## Crystals that contain manganese: calculated net spin moments per atom

The following table gives the net spin moments per atom of 6 crystals that contain manganese, as calculated with r2SCAN+rVV10 in VASP. The atomic positions and cell shapes were taken from an earlier relaxation with PBEsol. The mean atomic mass required no calculation of the crystal and was obtained from the formula alone.

| crystal | mean atomic mass (u) | net moment per atom (μB) |
|---|---|---|
| MnCoBi (Pnma) | 107.62 | 1.7 |
| Mn2FeTe3 (R-3c) | 91.42 | 1.6 |
| MnGa3Co3Pb (R3) | 81.01 | 0.7 |
| MnWO4 (P2/c) | 50.46 | 0.8 |
| Mn2PCl (Cm) | 44.08 | 0.0 |
| MnN (I4/mmm) | 34.47 | 0.0 |

Crystals with a higher mean atomic mass generally also had a larger net spin moment per atom. An exception to this tendency was MnGa3Co3Pb: its mean atomic mass was higher than that of MnWO4 (81.01 u against 50.46 u), yet its net spin moment per atom was smaller (0.7 μB against 0.8 μB).